Crystals of four elements: computed longitudinal speed of sound and Young's modulus

Using MACE at the MACE-MPA-0 level, we obtain the longitudinal speed of sound and Young's modulus of 21 crystals of four elements, listed in the table.

```
crystal      structure  longitudinal speed of sound (km/s)  Young's modulus (GPa)
Ba2SrHf3O9        Pmm2                                 6.0                 239.86
PdPt3Te3Se5         R3                                 3.5                  75.40
Ga6Sb2P3N         P3m1                                 4.3                  53.50
Hf2Ge3SnO9        P3m1                                 5.1                 114.31
La2TlCdAg4      P4/mmm                                 2.9                  36.71
Co2NiCu3Ir2         P2                                 4.9                 214.42
Zr2Ni2SiGe3         Pm                                 5.0                 118.74
Na2TaNbO6       P4/mmm                                 7.6                 252.85
TiCo2SnO6           R3                                 6.6                 158.47
HfGe2SnO8         C222                                 6.1                 161.91
TaNb2VO8          P2/m                                 6.2                 164.12
YScAlN3           P2/m                                 8.2                 273.81
K2Na2HCl3       I4/mmm                                 4.1                  25.75
AlInCO          P6_3mc                                 6.8                 174.57
MgCdSn2O6           R3                                 5.8                 148.61
Zn2CdCuO4           Pm                                 5.0                  71.23
InTlB2O6           R-3                                 5.7                 142.82
TiCdH2O4            Pm                                 5.8                 123.06
Zn2BeHgS4         P3m1                                 4.7                  74.88
GaIn3As3P         Amm2                                 4.2                  63.82
Sr4CoCuN4         C2/m                                 4.6                  76.17
```

In most cases a higher Young's modulus comes with a higher longitudinal speed of sound. A comparison of Co2NiCu3Ir2 and TiCdH2O4 runs against this tendency. Co2NiCu3Ir2 has the higher Young's modulus of the two (214.42 GPa against 123.06 GPa), while its longitudinal speed of sound (4.9 km/s) is lower than that of TiCdH2O4 (5.8 km/s). Ba2SrHf3O9 and TiCo2SnO6 also depart from the tendency. Ba2SrHf3O9 has the higher Young's modulus of the two, at 239.86 GPa against 158.47 GPa, yet its longitudinal speed of sound of 6.0 km/s is lower than the 6.6 km/s of TiCo2SnO6. YScAlN3 has the highest Young's modulus in the table (273.81 GPa), and K2Na2HCl3 has the lowest Young's modulus (25.75 GPa).